This table lists the band gap and surface energy of 10 films that contain indium. All values were calculated with PBE in Quantum ESPRESSO 7.5.

```
crystal           crystal structure    film  band gap (eV)  surface energy (J/m²)
ScGaInN3(100)                P2_1/m  11.1 Å           0.00                  2.287
AlIn2Cu3O6(100)                C2/m  14.3 Å           0.16                  1.588
InS(010)                       Pnnm  21.4 Å           0.00                  0.766
In2Ni(101)                   I4/mcm   8.4 Å           0.00                  0.673
AlInCu2O4(11-20)              P-3m1   6.2 Å           0.47                  0.580
In5As2P3(11-20)                 R3m   6.4 Å           0.66                  0.552
InCd3(10-10)                   R-3m   3.9 Å           0.00                  0.417
GaIn2As3(11-20)                P3m1   4.3 Å           1.50                  0.354
AlInS3(11-20)                   R3c   9.5 Å           1.36                  0.347
GaIn3Sb4(010)                    Cm   9.2 Å           0.66                  0.344
```

Now compare surface energy and band gap. Crystals with a higher surface energy mostly have a smaller band gap. This is a tendency, not a strict rule. Here is a case that breaks the rule. AlIn2Cu3O6(100) has a surface energy of 1.588 J/m², InCd3(10-10) one of 0.417 J/m². So the surface energy is higher for AlIn2Cu3O6(100). Its band gap is 0.16 eV, though, and that is larger than 0.00 eV for InCd3(10-10). Which crystal has the highest surface energy? It is ScGaInN3(100), at 2.287 J/m². The lowest belongs to GaIn3Sb4(010), at 0.344 J/m². Compare AlInS3(11-20) and GaIn3Sb4(010). Their surface energy is nearly the same: 0.347 J/m² and 0.344 J/m². Their band gap is clearly not: 1.36 eV and 0.66 eV.